# Crystals that contain sulfur: longitudinal speed of sound, elastic constant C11, elastic constant C44 and formation energy

The table lists 16 crystals that contain sulfur. For each crystal it gives the longitudinal speed of sound, elastic constant C11, elastic constant C44 and formation energy. All values were calculated with PET-MAD-S 1.6+D3(BJ) in UPET.

\begin{tabular}{lrrrr}
\hline
crystal & longitudinal speed of sound (km/s) & C11 (GPa) & C44 (GPa) & formation energy (eV/atom) \\
\hline
Mg5Te4S (I-4m2) & 4.024 & 62.85 & 20 & -1.17 \\
MgScS2I (I-4m2) & 4.840 & 66.40 & 17 & -1.67 \\
Zn4Hg4Te5S3 (P3m1) & 3.329 & 70.13 & 16 & -0.41 \\
Zn2Cd3Te3S2 (R3m) & 3.482 & 72.16 & 7 & -0.62 \\
Cd6SeS5 (P3m1) & 3.991 & 80.73 & 12 & -0.83 \\
GaCd2AgS4 (I-42m) & 4.262 & 81.03 & 24 & -0.78 \\
Mg2Cd4TeS5 (P3m1) & 4.292 & 83.63 & 14 & -1.03 \\
BeCdSeS (P3m1) & 4.565 & 85.56 & 22 & -0.77 \\
Zn2Hg2SeS3 (R3m) & 3.735 & 89.02 & 17 & -0.59 \\
ZnHgS2 (P-4m2) & 3.896 & 100.95 & 25 & -0.65 \\
Zn4HgSe2S3 (R3m) & 4.327 & 101.92 & 22 & -0.80 \\
Cu2HgSiS4 (I-42m) & 4.662 & 104.98 & 37 & -0.56 \\
Zn7Se2S5 (I-4m2) & 5.066 & 126.37 & 46 & -0.99 \\
Be2GaCuS4 (I-42m) & 6.583 & 131.47 & 66 & -1.02 \\
Zn3Be2SeS4 (R3m) & 5.867 & 133.90 & 36 & -1.05 \\
In2CS (P3m1) & 4.633 & 145.90 & 17 & 0.07 \\
\hline
\end{tabular}

The elastic constant C44 ranges from 7 GPa to 66 GPa. The low end is Zn2Cd3Te3S2. The high end is Be2GaCuS4. Crystals with a higher longitudinal speed of sound mostly have a higher elastic constant C44 as well. This is a tendency, not a strict rule. Compare MgScS2I with ZnHgS2. The longitudinal speed of sound is higher for MgScS2I, at 4.840 km/s against 3.896 km/s. The elastic constant C44 of MgScS2I, 17 GPa, is nevertheless lower than that of ZnHgS2, 25 GPa.